Films with (11-20) faces: electron affinity and ionisation energy

For 17 films with (11-20) faces, the table gives electron affinity and ionisation energy. The values come from PBE calculations that I run in VASP.

```
crystal            crystal structure                    film  electron affinity (eV)  ionisation energy (eV)
SrCd2Sb2(11-20)                P-3m1                   9.6 Å                     3.4                    3.99
TiSiC2(11-20)                 P6_3mc                   4.9 Å                     4.2                    4.35
Si5Pb3(11-20)                    R3m                   4.3 Å                     4.3                    4.35
GdAgS2(11-20)                    R3m                   6.6 Å                     3.8                    4.57
HfAl2PbO6(11-20)               P-3m1                   7.0 Å                     2.9                    4.67
SnPbTe3(11-20)                   R3m                   4.3 Å                     4.7                    4.81
Si2Sn(11-20)                   P-3m1         4.1 Å, H-capped                     3.1                    5.10
Al4SbAsP2(11-20)                 R3m                   6.1 Å                     5.0                    5.12
Al2In3P5(11-20)                  R3m                   6.1 Å                     4.7                    5.45
Al2AsP(11-20)                    R3m                   7.9 Å                     4.3                    5.54
Zn5TeSe2S2(11-20)                R3m                   8.1 Å                     3.7                    5.55
AlN(11-20)                  wurtzite                   7.8 Å                     3.0                    5.65
MgZn2O3(11-20)                  P3m1                   6.5 Å                     3.9                    5.71
GaInSe3(11-20)                   R3c                   6.8 Å                     5.0                    5.75
LiInTe2(11-20)                  P3m1                   4.6 Å                     3.7                    5.78
SrPbCl4(11-20)                     –  8 Å, Pb at the surface                     2.8                    6.26
MgSiO3(11-20)                    R-3                   4.8 Å                     3.0                    6.64
```

MgSiO3(11-20) has the highest ionisation energy in the table, 6.64 eV, and SrCd2Sb2(11-20) the lowest, 3.99 eV. Between the ionisation energy and the electron affinity, this table shows no clear relation.